# Results for crystals that contain iron: mean nearest-neighbour distance and maximum atomic spin moment

We calculate mean nearest-neighbour distance and maximum atomic spin moment for 10 crystals that contain iron with BEEF-vdW, running VASP 6.6.1, and list the results below. Mean atomic mass needs no calculation. The formula fixes it.

```
crystal   structure  mean nearest-neighbour distance (Å)  max. spin moment of an atom (μB)  mean atomic mass (u)
GaFe2Co       F-43m                               2.4929                             2.581                  60.1
GaFeCo2     Heusler                               2.4826                             2.778                  60.9
AlFe      CsCl type                               2.4914                             0.714                  41.4
FeNiP         P-62m                               2.2426                             1.474                  48.5
FeRu5Sn6       C2/m                               2.6994                             2.680                 106.1
Fe2CoSi       F-43m                               2.4301                             2.651                  49.7
FeCoPtMo     P4/nmm                               2.6402                             2.797                 101.5
FeCo2Pb     Heusler                               2.6634                             3.000                  95.2
Fe2CoSn       F-43m                               2.6011                             2.740                  72.3
FeCo2Ni        Pmm2                               2.5003                             2.570                  58.1
```

The mean atomic mass and the maximum atomic spin moment tend to rise together here: a higher mean atomic mass usually comes with a larger maximum atomic spin moment. Compare FeRu5Sn6 with GaFeCo2: the mean atomic mass of FeRu5Sn6 is higher (106.1 u against 60.9 u), and still its maximum atomic spin moment is smaller, at 2.680 μB against 2.778 μB. FeCo2Pb has the largest maximum atomic spin moment in the table, at 3.000 μB, and AlFe the smallest, at 0.714 μB.